Exercise: ionisation energy, band gap, electron affinity and surface energy across films that contain oxygen

Here 6 films that contain oxygen are compared by their ionisation energy, band gap, electron affinity and surface energy, each value calculated with PBE as implemented in GPAW 26.7.0 with local orbitals.

```
crystal,crystal structure,film,ionisation energy (eV),band gap (eV),electron affinity (eV),surface energy (J/m²)
TaPO(010),P2_1/c,5.7 Å,4.9,0.1,4.72,1.14
ZrHfO4(010),Pmmn,5.4 Å,4.9,2.4,2.50,1.81
MgZnO2(11-20),P3m1,8.2 Å,5.8,2.0,3.76,1.28
AgIO4(110),I-42m,11.1 Å,6.7,0.5,6.14,0.20
SiO2(0001),P3_221,7.4 Å,8.2,3.7,4.45,2.14
TiO2(010),Pnma,9.4 Å,7.3,2.8,4.50,0.48
```

As a rule, though not without exceptions, a larger band gap goes together with a higher ionisation energy in this table. Against the tendency, ZrHfO4(010) combines a larger band gap than AgIO4(110) (2.4 eV against 0.5 eV) with an ionisation energy that is lower (4.9 eV against 6.7 eV).